**Maximum zone-centre phonon frequency without LO shift and minimum optical phonon frequency of crystals that contain selenium**

Using PET-MAD-S 1.6 in UPET, we calculated the maximum zone-centre phonon frequency without LO shift and minimum optical phonon frequency of 12 crystals that contain selenium, and the results are listed below.

```
crystal             max. phonon at Γ, no LO shift (cm⁻¹)  min. optical phonon at Γ (cm⁻¹)
MgCd3Se4 (P-43m)                                     277                               43
Hg2SnTeSe2 (Imm2)                                    145                               24
MgHgSe2 (P6_3mc)                                     311                               23
CsLiNb2Se6 (R32)                                     264                             -108
ZnCdBi4Se8 (C2)                                      214                              -47
Ta3VSe10 (Pm)                                        280                              -79
TaVSe5 (C2/m)                                        375                              -37
HfMoSe5 (I4mm)                                       292                              -47
TeSe2 (P4_32_12)                                     208                               24
Zn3Hg2Se2S3 (R3m)                                    330                               21
GeBi2Te2Se2 (Imm2)                                   215                              -85
Zn3HgTe2Se2 (P3m1)                                   217                               25
```

The table spans maximum zone-centre phonon frequency without LO shift values from 145 cm⁻¹ for Hg2SnTeSe2 up to 375 cm⁻¹ for TaVSe5. Knowing the minimum optical phonon frequency of a crystal in this set tells you little about its maximum zone-centre phonon frequency without LO shift. Splitting the table, the 4 entries that contain tellurium come out at a mean maximum zone-centre phonon frequency without LO shift of 196 cm⁻¹, compared with 293 cm⁻¹ for the remainder.

A quick reading guide for the phonon table: frequencies listed as negative are imaginary, and any imaginary frequency shows that the structure is unstable in this form.